Tabulated degree of spin polarisation near the Fermi level, density of states near the Fermi level and net spin moment per atom for crystals of three elements

The following table gives the calculated degree of spin polarisation near the Fermi level, density of states near the Fermi level and net spin moment per atom of 8 crystals of three elements. The calculations were carried out with RPBE in SIESTA. The crystal structures had been relaxed beforehand with PBE. The mean atomic mass given in the table is not a result of the calculations but follows directly from the formula.

```
crystal	degree of spin polarisation (%)	mean atomic mass (u)	DOS within 0.2 eV of the Fermi level (states/eV per atom)	net moment per atom (μB)
Mn3CdTe4 (P-3m1)	24	98.5	0.543	1.65
FeIrP (Amm2)	64	93.0	0.371	0.70
SrRuO3 (I4/mcm)	38	47.3	0.415	0.38
FeRuP (Amm2)	12	62.6	0.848	0.78
FeMo3N4 (P2/m)	2	50.0	0.583	0.37
FeCo2Pt2 (I4/mmm)	57	112.8	0.866	1.42
FeCo2Pd2 (I4/mmm)	69	77.3	0.826	1.40
NbCo2Ni (Pmm2)	38	67.4	0.880	0.60
```

A tendency is seen for the net spin moment per atom to increase with the mean atomic mass: crystals with a higher mean atomic mass mostly show a larger net spin moment per atom. An exception is provided by FeIrP and FeRuP. The mean atomic mass is higher for FeIrP, at 93.0 u compared with 62.6 u, yet the net spin moment per atom of FeIrP is smaller, at 0.70 μB compared with 0.78 μB. The net spin moment per atom ranges from 0.37 μB for FeMo3N4 to 1.65 μB for Mn3CdTe4.